Values of formation energy, elastic constant C44 and lattice parameter a were calculated for 10 crystals of space group Pm-3m that contain carbon using PET-OMat-S in UPET and are tabulated here.

```
crystal  formation energy (eV/atom)  C44 (GPa)  a (Å)
La3InC                      −0.3637      34.15   5.24
Ca3SeC                      −0.5808      35.05   4.95
Gd3SbC                      −0.6529      39.97   4.94
Y3TlC                       −0.5377      60.73   4.92
Zr4C3N                      −1.1851     151.14   4.68
Hf4C3N                      −1.2674     169.29   4.62
Sc3PbC                      −0.7004      71.11   4.56
Sc3AlC                      −0.6157      78.74   4.51
Ti4C3N                      −1.1347     167.55   4.31
LiNi3C                      −0.0955      38.09   3.74
```

In general, a higher elastic constant C44 goes with a lower formation energy in this table. Y3TlC is an exception to this: its elastic constant C44 is higher than that of Ca3SeC (60.73 GPa against 35.05 GPa), yet its formation energy is higher (−0.5377 eV/atom against −0.5808 eV/atom). Replacing one element by the next heavier one in its group lowers the formation energy at every step: Ti4C3N −1.1347 eV/atom, Zr4C3N −1.1851 eV/atom, Hf4C3N −1.2674 eV/atom.